The minimum optical phonon frequency and Poisson's ratio shown below were computed for 13 crystals that contain oxygen using LDA in CP2K.

```
crystal	min. optical phonon at Γ (cm⁻¹)	Poisson's ratio
ScAlO3 (R3c)	245	0.2642
BAsO4 (I-4)	214	0.2020
ZrGeO4 (I-4m2)	154	0.3627
ZrGeO4 (Cmmm)	118	0.2921
ScGa2InO6 (P-3m1)	99	0.3196
AlGaIn2O6 (P-6m2)	91	0.3136
ScZnInO4 (R3m)	81	0.3509
Zn3CdO4 (P-4m2)	65	0.4010
ScInCu2O4 (C2/m)	61	0.3781
CdO (wurtzite)	52	0.4352
ZrSiO4 (F-43m)	26	0.4164
YTiO3 (cubic perovskite)	-113	0.3548
SnSiO4 (F-43m)	-141	0.3938
```

In terms of Poisson's ratio, the table spans from BAsO4, at 0.2020, up to CdO, at 0.4352. A higher minimum optical phonon frequency generally goes along with a lower Poisson's ratio in this set. Among the departures from this tendency is Zn3CdO4. Its minimum optical phonon frequency of 65 cm⁻¹ exceeds the -113 cm⁻¹ of YTiO3, whereas its Poisson's ratio (0.4010) is higher than the 0.3548 found for YTiO3. A negative entry in this table of phonon frequencies should be read as an imaginary frequency. Such a frequency indicates that the structure is not stable in this form.